# The mean nearest-neighbour distance and formation energy of crystals that contain germanium

The table below lists the mean nearest-neighbour distance and formation energy of 13 crystals that contain germanium, all of which were calculated with SevenNet-l3i5 in SevenNet 0.13.0.

<table>
<tr><th>crystal</th><th>mean nearest-neighbour distance (Å)</th><th>formation energy (eV/atom)</th></tr>
<tr><td>BaMgGe (half-Heusler)</td><td>3.182</td><td>-0.3780</td></tr>
<tr><td>TaSiGe (P4/mmm)</td><td>2.720</td><td>-0.2084</td></tr>
<tr><td>SiGe3Sn4 (Cm)</td><td>2.568</td><td>0.0486</td></tr>
<tr><td>Ta2NbCo3SiGe2 (Amm2)</td><td>2.455</td><td>-0.4811</td></tr>
<tr><td>Si4Ge5Sn (Cm)</td><td>2.443</td><td>0.0345</td></tr>
<tr><td>FeSiGe (I4/mmm)</td><td>2.363</td><td>-0.2575</td></tr>
<tr><td>Ni2PtSi4Ge (P2/m)</td><td>2.345</td><td>-0.3141</td></tr>
<tr><td>MgZnGe2O4 (P3m1)</td><td>2.023</td><td>-1.3267</td></tr>
<tr><td>GeSb2O6 (R3)</td><td>1.995</td><td>-1.2015</td></tr>
<tr><td>GeTe2O6 (P2_1/c)</td><td>1.913</td><td>-1.2343</td></tr>
<tr><td>GeSnO4 (F-43m)</td><td>1.768</td><td>-1.3559</td></tr>
<tr><td>SiGeO4 (R-3m)</td><td>1.643</td><td>-2.1419</td></tr>
<tr><td>SrGeH2O4 (I-42d)</td><td>1.465</td><td>-1.8395</td></tr>
</table>

Crystals with a higher formation energy tend to have a larger mean nearest-neighbour distance as well, although this is a general tendency and not a strict rule. An example that breaks the trend is Si4Ge5Sn, whose formation energy of 0.0345 eV/atom is higher than the -0.3780 eV/atom of BaMgGe, but whose mean nearest-neighbour distance of 2.443 Å is smaller than the 3.182 Å of BaMgGe.